This table gives calculated values of band gaps for 10 crystals that contain aluminium. The calculations were done with PBE+D3(BJ) in VASP. The crystal structures used here had already been relaxed with LDA, which is a different method. Only the mean atomic mass column was not calculated in this way: it is taken from the formula.

```
crystal           band gap (eV)  mean atomic mass (u)
SrAlAg2Sb (I4mm)            0.0                  90.4
AlCu (C2/m)                 0.0                  45.3
AlCu (CsCl type)            0.0                  45.3
AlSbAsP (R3m)               0.0                  63.7
AlTlAsP (R3m)               0.0                  84.3
AlInAsP (R3m)               1.0                  61.9
GaAlAs2 (P-4m2)             1.2                  61.6
Al4C3 (R-3m)                1.3                  20.6
GaAlP2 (P3m1)               1.6                  39.7
Al2O3 (C2/m)                4.9                  20.4
```

The mean atomic mass of Al4C3 is 20.6 u, very close to the 20.4 u of Al2O3. Their band gap, on the other hand, is quite different, at 1.3 eV and 4.9 eV. The mean atomic mass and the band gap tend to move in opposite directions in this table, although not without exception. Not every pair follows this. The band gap of AlInAsP (1.0 eV) is larger than that of AlCu (C2/m) (0.0 eV), even though AlInAsP has a higher mean atomic mass, 61.9 u against 45.3 u.